Calculated Young's modulus and volume per atom for crystals of space group P3m1

Using UPET and the PET-OMat-S+D3(BJ) method, we computed the Young's modulus and volume per atom for 14 crystals of space group P3m1, and the table gathers them in one place.

| crystal | Young's modulus (GPa) | volume per atom (Å³) |
|---|---|---|
| AlGa2In3Sb6 | 52.46 | 31.975 |
| MgSnN2 | 154.55 | 14.081 |
| ZnCd2Te2Se | 40.67 | 30.416 |
| AlGa2In3N6 | 184.40 | 13.396 |
| AlGa3Te2Se2 | 42.54 | 27.152 |
| AlGaIn2Te4 | 37.99 | 32.432 |
| Hg3TeSeS | 33.82 | 30.107 |
| Al6Ga2Te2Se3S3 | 47.31 | 24.608 |
| Cd2HgTe3 | 29.22 | 34.883 |
| Al5Ga3Te2Se3S3 | 46.33 | 24.616 |
| VSnS4 | 49.81 | 19.946 |
| ZrHf2Se5S | 69.11 | 23.869 |
| Zn2BeS3 | 100.36 | 17.590 |
| Si6GeSn5 | 83.03 | 26.217 |

The volume per atom ranges from 13.396 Å³ for AlGa2In3N6 up to 34.883 Å³ for Cd2HgTe3. Crystals with a larger volume per atom tend to have a lower Young's modulus.

The tendency does not hold everywhere. Compared with AlGa3Te2Se2, AlGa2In3Sb6 has a larger volume per atom (31.975 Å³ against 27.152 Å³) but a higher Young's modulus (52.46 GPa against 42.54 GPa). If we separate the 7 crystals that contain tellurium from the rest, the mean volume per atom comes to 29.173 Å³ for that group and 21.011 Å³ for the others.